### Crystals that contain oxygen: band gaps

Calculations with LAK in VASP 6.6.1 give the band gaps of the 10 crystals that contain oxygen shown in the table. All structures are those obtained by prior relaxation with PBE. The mean atomic mass follows directly from the composition and is not a result of the calculations.

| crystal | structure | band gap (eV) | mean atomic mass (u) |
|---|---|---|---|
| ZrTiPb2O6 | Pmm2 | 2.931 | 64.95 |
| Ba3Zr2TaO9 | P4/mmm | 0.000 | 61.29 |
| BaTiSnPbO6 | Aem2 | 3.406 | 60.71 |
| Zr3Hf2O10 | I4/mmm | 3.999 | 52.71 |
| Ba2SrZr3O9 | P4/mmm | 3.841 | 52.00 |
| TaNbO5 | Pmn2_1 | 2.737 | 50.55 |
| Mg2HgGeO4 | R3m | 0.000 | 48.23 |
| LaAlO3 | I4/mcm | 4.207 | 42.78 |
| NbAlO4 | P-4m2 | 2.696 | 30.65 |
| CaTiO3 | I4/mcm | 2.874 | 27.19 |

The mean atomic mass of Ba3Zr2TaO9 (61.29 u) is close to that of BaTiSnPbO6 (60.71 u), while the band gap is 0.000 eV and 3.406 eV respectively. Across the table, band gap does not follow mean atomic mass in any evident way.